Table of density, mean nearest-neighbour distance, formation energy and density of states near the Fermi level, crystals of space group P3m1 that contain copper

This entry records calculated density, mean nearest-neighbour distance, formation energy and density of states near the Fermi level for 16 crystals of space group P3m1 that contain copper. All values were obtained with r2SCAN as implemented in VASP 6.6.1.

| crystal | density (g/cm³) | mean nearest-neighbour distance (Å) | formation energy (eV/atom) | DOS within 0.2 eV of the Fermi level (states/eV per atom) |
|---|---|---|---|---|
| MgCd2CuS4 | 4.046 | 2.426 | -0.8057 | 0.4 |
| Al3CuPt | 7.329 | 2.476 | -0.6675 | 0.2 |
| CuAuSnSb | 9.847 | 2.696 | -0.0593 | 0.4 |
| Zn2CdCuO4 | 6.020 | 1.987 | -1.2043 | 0.2 |
| Al3CuAg | 5.222 | 2.503 | -0.0511 | 0.2 |
| CuPt | 15.722 | 2.589 | -0.1253 | 0.5 |
| ZnCu3S4 | 4.476 | 2.252 | -0.4306 | 0.6 |
| Ta2Cu3Ag | 12.124 | 2.682 | 0.2674 | 0.6 |
| Ti3Nb2Cu5 | 7.266 | 2.642 | 0.1774 | 0.9 |
| InCuAu2Sn | 11.514 | 2.724 | -0.0748 | 0.3 |
| Ti2AlCu | 5.014 | 2.670 | -0.0930 | 0.5 |
| Nb2Cu3Ag | 8.973 | 2.671 | 0.2374 | 0.6 |
| CuAgAuSn | 10.271 | 2.595 | 0.0722 | 0.4 |
| Cu2TeS | 5.765 | 2.331 | -0.1469 | 0.7 |
| Al3Cu3Ir2 | 9.520 | 2.469 | -0.4141 | 0.3 |
| InCuAg2 | 9.343 | 2.745 | 0.1323 | 0.3 |

On the whole, the formation energy is higher where the mean nearest-neighbour distance is larger, though the tendency is not strict. Comparing InCuAu2Sn with Ti3Nb2Cu5 gives a counterexample. The mean nearest-neighbour distance is larger for InCuAu2Sn (2.724 Å against 2.642 Å), while the formation energy is lower (-0.0748 eV/atom against 0.1774 eV/atom). With values of 2.476 Å and 2.503 Å, Al3CuPt and Al3CuAg hardly differ in mean nearest-neighbour distance. Their formation energy, however, is -0.6675 eV/atom and -0.0511 eV/atom respectively. The formation energy ranges from -1.2043 eV/atom for Zn2CdCuO4 to 0.2674 eV/atom for Ta2Cu3Ag. For the 5 entries that contain silver, the formation energy averages 0.1316 eV/atom. The remaining entries average -0.3495 eV/atom.